## Results for crystals with the zinc-blende structure: band gaps

The values below were calculated, not measured. They cover band gaps for 9 crystals with the zinc-blende structure and were obtained with TPSS in VASP 6.6.1. The crystal structures had been relaxed with PBE beforehand. The mean atomic mass was not calculated but followed from the formula.

| crystal | band gap (eV) | mean atomic mass (u) |
|---|---|---|
| GaSb | 0.00 | 95.74 |
| InAs | 0.00 | 94.87 |
| HgSe | 0.00 | 139.78 |
| GaAs | 0.30 | 72.32 |
| ZnO | 0.64 | 40.69 |
| SiC | 1.33 | 20.05 |
| GeC | 1.53 | 42.32 |
| AlP | 1.70 | 28.98 |
| ZnS | 2.21 | 48.72 |

Where the mean atomic mass was higher, the band gap was mostly smaller. ZnS and SiC did not fit the tendency. ZnS had the higher mean atomic mass, 48.72 u against 20.05 u, and still the larger band gap, 2.21 eV against 1.33 eV.